## Crystals of three elements with their calculated effective hole mass and volume per atom

This table gives calculated effective hole mass and volume per atom for 10 crystals of three elements. The method is PBEsol, and the calculations were done in VASP.

```
crystal	hole mass (mₑ)	volume per atom (Å³)
AlIn2P3 (Imm2)	0.22	23.57
ZnSiP2 (P-4m2)	0.27	18.69
AlGa2P3 (Cc)	0.32	20.22
Hf2SeN2 (P-3m1)	0.38	14.61
GaAl3N4 (C2/m)	0.51	10.11
CeHfO4 (P4/nmm)	0.89	11.78
Al7InN8 (Cm)	0.94	11.04
Ba3SrCl8 (Pm-3m)	1.11	30.46
TaSbO5 (Pmmm)	1.44	13.81
NaTlO (P6_3mc)	1.53	19.79
```

The volume per atom and the effective hole mass show no clear relation in this table. The mean volume per atom is 11.92 Å³ for the 3 crystals that contain nitrogen and 19.76 Å³ for all others.